# A look at elastic constant C44 and elastic constant C13 in crystals that contain copper

Calculations with MACE-MPA-0 in MACE 0.3.16 give the elastic constant C44 and elastic constant C13 of 14 crystals that contain copper, collected in the table below.

| crystal | structure | C44 (GPa) | C13 (GPa) |
|---|---|---|---|
| YInCu2O4 | P-3m1 | 18.8 | 87.5 |
| GaCuS2 | P3m1 | 19.4 | 38.8 |
| NbCu | WC type | 20.6 | 76.7 |
| Mg2GaCuTe4 | I-42m | 21.4 | 35.2 |
| Cu2SiGeAs2S2 | R3m | 23.6 | 33.6 |
| Al2Ga2Cu7 | P-6m2 | 24.4 | 48.8 |
| AlCuO2 | P3m1 | 24.7 | 53.7 |
| GaCuBS4 | I-4 | 32.9 | 30.8 |
| AlCu6Rh | P-6m2 | 40.6 | 92.6 |
| Co2Cu4Pt | R3m | 50.5 | 84.5 |
| Zr3Al3NiCu2 | P-62m | 80.7 | 100.2 |
| InNi2Cu | P4/mmm | 98.9 | 123.2 |
| Ni4Cu5Pt | P4/mmm | 120.4 | 157.2 |
| NiCuIr2 | I4/mmm | 141.8 | 215.3 |

Looking at elastic constant C13 alone, NiCuIr2 leads with 215.3 GPa, and GaCuBS4 trails with 30.8 GPa. Where the elastic constant C44 is higher, the elastic constant C13 is mostly higher too. Not every pair fits. With an elastic constant C44 of 32.9 GPa, GaCuBS4 is ahead of YInCu2O4 at 18.8 GPa, but its elastic constant C13 of 30.8 GPa is lower than the 87.5 GPa of YInCu2O4. For elastic constant C13, the 4 crystals that contain nickel average 149.0 GPa, against 58.2 GPa for the others.